### Overview of in-plane Young's modulus and mean nearest-neighbour distance in single layers that contain bismuth

The values below are in-plane Young's modulus and mean nearest-neighbour distance of 7 single layers that contain bismuth, computed with LDA as implemented in GPAW.

\begin{tabular}{lrr}
\hline
crystal & in-plane Young's modulus (N/m) & mean nearest-neighbour distance (Å) \\
\hline
Bi2Se3 & 63.98 & 2.86 \\
GeBi2S4 & 81.43 & 2.67 \\
Bi & 29.14 & 2.94 \\
Bi2Te3 & 54.33 & 3.05 \\
Bi2TeSe2 & 56.98 & 2.90 \\
Bi2S3 & 70.68 & 2.74 \\
GeBi2Te3S & 81.47 & 2.88 \\
\hline
\end{tabular}

The highest in-plane Young's modulus in the table belongs to GeBi2Te3S (81.47 N/m), the lowest to Bi (29.14 N/m). As a tendency, mean nearest-neighbour distance and in-plane Young's modulus move in opposite directions across these crystals. Against this tendency, GeBi2Te3S combines a larger mean nearest-neighbour distance than Bi2S3 (2.88 Å against 2.74 Å) with an in-plane Young's modulus that is higher (81.47 N/m against 70.68 N/m).